## Films with (100) faces: mean nearest-neighbour distance and density of states near the Fermi level

Listed here are 11 films with (100) faces with their mean nearest-neighbour distance and density of states near the Fermi level, each obtained from a PBEsol calculation in the unnamed code.

\begin{tabular}{lrrrr}
\hline
crystal & crystal structure & film & mean nearest-neighbour distance (Å) & DOS within 0.2 eV of the Fermi level (states/eV per atom) \\
\hline
TiIrO4(100) & – & 10 Å, O at the surface & 1.9190 & 0.62 \\
LaRu2As2(100) & I4/mmm & 8.4 Å & 2.5216 & 0.71 \\
Zn3Ru(100) & I4/mmm & 3.7 Å & 2.4888 & 0.70 \\
ZrHfCu(100) & I4mm & 7.9 Å & 2.7408 & 1.01 \\
TaMo2(100) & Fmmm & 4.8 Å & 2.5153 & 1.50 \\
ZrTiSi2(100) & P2\_1/m & 5.1 Å & 2.5783 & 0.68 \\
Cu5Ir(100) & C2/m & 18.8 Å & 2.5190 & 0.55 \\
CoCu2(100) & C2/m & 6.1 Å & 2.4705 & 1.12 \\
InBiS2(100) & – & 12 Å, S at the surface & 2.5885 & 0.12 \\
TaNb3V2C6(100) & C2/m & 4.6 Å & 2.0789 & 0.67 \\
LaCuAuGe2(100) & I-4m2 & 4.3 Å & 2.5827 & 0.38 \\
\hline
\end{tabular}

The highest density of states near the Fermi level in the table belongs to TaMo2(100), at 1.50 states/eV per atom, and the lowest to InBiS2(100), at 0.12 states/eV per atom. In this table, density of states near the Fermi level and mean nearest-neighbour distance show no clear relation to each other.